## Results for sheets that contain tellurium: energy above the bulk, mean nearest-neighbour distance and layer spacing

Using r2SCAN+D3(BJ) in VASP, we calculate the energy above the bulk, mean nearest-neighbour distance and layer spacing for each of 9 sheets that contain tellurium. The table shows the values.

| crystal | form | energy above the bulk (J/m²) | mean nearest-neighbour distance (Å) | layer spacing (Å) |
|---|---|---|---|---|
| GaIn3Te4 | 2 layers | 0.2 | 2.727 | 8.8307 |
| GaTe | 3 layers | 0.3 | 2.546 | 8.4773 |
| Ga2TeSe | 4 layers | 0.3 | 2.496 | 8.2721 |
| BiSb5Te7Se2 | 2 layers | 0.3 | 2.958 | 10.3119 |
| Ga2TeS | 4 layers | 0.3 | 2.461 | 8.0333 |
| GeTeSe | 3 layers | 0.4 | 2.652 | 6.5685 |
| Sb2TeSe2 | 3 layers | 0.4 | 2.904 | 9.9112 |
| ZrNbTe2S2 | 2 layers | 0.4 | 2.605 | 6.4919 |
| ZrSiTe | 2 layers | 0.5 | 2.777 | 9.8822 |

Of all entries, BiSb5Te7Se2 shows the largest layer spacing (10.3119 Å) and ZrNbTe2S2 the smallest layer spacing (6.4919 Å). In most cases, a larger layer spacing goes with a larger mean nearest-neighbour distance. GaTe and GeTeSe go against this tendency: GaTe has the larger layer spacing (8.4773 Å against 6.5685 Å), yet its mean nearest-neighbour distance is smaller, 2.546 Å against 2.652 Å. A second exception involves Ga2TeSe and ZrNbTe2S2: Ga2TeSe has the larger layer spacing (8.2721 Å against 6.4919 Å), yet its mean nearest-neighbour distance is smaller than that of ZrNbTe2S2 (2.496 Å against 2.605 Å).